For 11 germanium-doped crystals, the distance to the site's neighbours and change in volume per atom were computed at the PET-OMAD-S level with UPET 0.3.1. The values are given in the table.

| crystal | crystal structure | defect | mean distance to neighbours (Å) | change in volume (%) |
|---|---|---|---|---|
| CdCu2SnSe4 | I-42m | Ge-doped, cell of 32 atoms | 2.4346 | -1.49 |
| Ga2In3As5 | R3m | Ge-doped, cell of 30 atoms | 2.4736 | -1.19 |
| InSb | zinc blende | Ge-doped, cell of 32 atoms | 2.6209 | -1.17 |
| In4CdSb4S | R3m | Ge-doped, cell of 30 atoms | 2.6003 | -1.04 |
| ZnSnSb2 | I-42d | Ge-doped, cell of 40 atoms | 2.6777 | -0.98 |
| SrGa2Au2 | Cmme | Ge-doped, cell of 30 atoms | 2.6020 | -0.02 |
| AlB2Sb2As | P3m1 | Ge-doped, cell of 24 atoms | 2.0470 | -0.01 |
| GaPd5As | P4/mmm | Ge-doped, cell of 28 atoms | 2.7500 | 0.12 |
| TaGa3 | I4/mmm | Ge-doped, cell of 36 atoms | 2.8057 | 0.23 |
| Os2Si3 | Pbcn | Ge-doped, cell of 40 atoms | 2.6636 | 0.37 |
| NaMgAs | P4/nmm | Ge-doped, cell of 24 atoms | 2.9482 | 0.52 |

The largest change in volume per atom in the table was found for Ge-doped NaMgAs, at 0.52 %, and the smallest for Ge-doped CdCu2SnSe4, at -1.49 %. The data showed a general tendency for the distance to the site's neighbours to be larger where the change in volume per atom was larger. The comparison of Ge-doped AlB2Sb2As with Ge-doped InSb ran counter to this: a change in volume per atom of -0.01 % against -1.17 % came with a distance to the site's neighbours of 2.0470 Å against 2.6209 Å, so the distance to the site's neighbours of Ge-doped AlB2Sb2As was smaller. A further exception was found for Ge-doped Os2Si3 and Ge-doped GaPd5As: Ge-doped Os2Si3 had the larger change in volume per atom (0.37 % against 0.12 %), yet its distance to the site's neighbours of 2.6636 Å was smaller than the 2.7500 Å of Ge-doped GaPd5As. For the 3 crystals that contain indium, the mean change in volume per atom came to -1.13 %. For the remaining crystals it came to -0.16 %.